Gallium vacancies in crystals that contain arsenic compared by maximum gap near the Fermi level, outward shift of the neighbours and maximum shift of a host atom

Values for maximum gap near the Fermi level, outward shift of the neighbours and maximum shift of a host atom of 9 gallium vacancies in crystals that contain arsenic come from r2SCAN calculations run in VASP 6.6.1.

```
crystal,crystal structure,defect,max. gap near the Fermi level (eV),mean outward shift of neighbours (Å),max. shift of a host atom (Å)
Al3GaAs2P2,Pm,"Ga vacancy, cell of 31 atoms",1.137,0.03,0.090
Ga2InAs3,Cm,"Ga vacancy (site 1 of 4), cell of 23 atoms",0.285,-0.18,0.294
GaInAs2,P-4m2,"Ga vacancy, cell of 31 atoms",0.435,-0.18,0.211
GaInAsP,Pm,"Ga vacancy (site 2 of 3), cell of 23 atoms",0.568,-0.20,0.255
Ga3SbAs2,Cm,"Ga vacancy (site 1 of 6), cell of 35 atoms",0.492,-0.15,0.202
GaAlAs2,Cm,"Ga vacancy (site 2 of 3), cell of 35 atoms",1.068,-0.11,0.138
AlGa5Sb2As4,Cm,"Ga vacancy (site 4 of 5), cell of 23 atoms",0.599,-0.08,0.111
Ga8Sb2As3P3,Pm,"Ga vacancy (site 6 of 8), cell of 31 atoms",0.232,-0.24,0.531
Ga3AsP2,Cm,"Ga vacancy (site 4 of 6), cell of 35 atoms",1.165,-0.14,0.238
```

Where the maximum gap near the Fermi level is larger, the outward shift of the neighbours is mostly larger as well. The Ga vacancy in Ga3AsP2 and the Ga vacancy in AlGa5Sb2As4 go against this: the Ga vacancy in Ga3AsP2 has the larger maximum gap near the Fermi level (1.165 eV vs 0.599 eV), yet its outward shift of the neighbours is smaller (−0.14 Å vs −0.08 Å). Mean maximum gap near the Fermi level: 0.935 eV for the 3 crystals that contain aluminium, 0.529 eV for the others.